**Crystals of space group R3m: elastic constant C33, Young's modulus and Poisson's ratio**

Calculated elastic constant C33, Young's modulus and Poisson's ratio are given for 16 crystals of space group R3m. The calculations used PBEsol and were run in CP2K. Mean atomic masses in the table are derived from the formulae, not from the calculations.

```
crystal   C33 (GPa)  Young's modulus (GPa)  mean atomic mass (u)  Poisson's ratio
KPO3           17.8                   18.9                    24           0.2898
AlBAsN        338.2                  246.2                    32           0.2176
MgAlInO4      258.8                  175.6                    33           0.3168
RbClO3         14.4                   26.9                    34           0.2230
Si11Ge3       180.4                  145.5                    38           0.2140
RbBrO3         27.1                   34.6                    43           0.2099
RbIO3          49.3                   49.8                    52           0.2090
GeS            57.9                   89.1                    52           0.2085
ScGaAsP       117.8                   26.0                    55           0.4330
GaAlAs2       140.6                  101.3                    62           0.2498
GeSe           54.3                   78.3                    76           0.2215
Ge4TeSe3       52.5                   71.3                    82           0.2367
InTlSeS        71.2                   59.8                   108           0.3016
SnPbSeS        81.3                   80.7                   109           0.2559
GePbTeS        54.3                   62.4                   110           0.2531
CdPbTeSe       75.4                   58.3                   132           0.3184
```

AlBAsN has the highest elastic constant C33 in this set (338.2 GPa). The lowest value is that of RbClO3 (14.4 GPa). The elastic constant C33 and the Young's modulus broadly rise together: a higher elastic constant C33 usually comes with a higher Young's modulus. ScGaAsP and Ge4TeSe3 do not follow this tendency. ScGaAsP has the higher elastic constant C33 (117.8 GPa against 52.5 GPa), but its Young's modulus (26.0 GPa) is lower than that of Ge4TeSe3 (71.3 GPa). Splitting the table by whether the crystals contain aluminium gives mean elastic constants C33 of 245.9 GPa for those 3 crystals and 65.7 GPa for the others. In the series RbClO3 14.4 GPa, RbBrO3 27.1 GPa, RbIO3 49.3 GPa, where one element is replaced by the next heavier member of its group, the elastic constant C33 rises monotonically.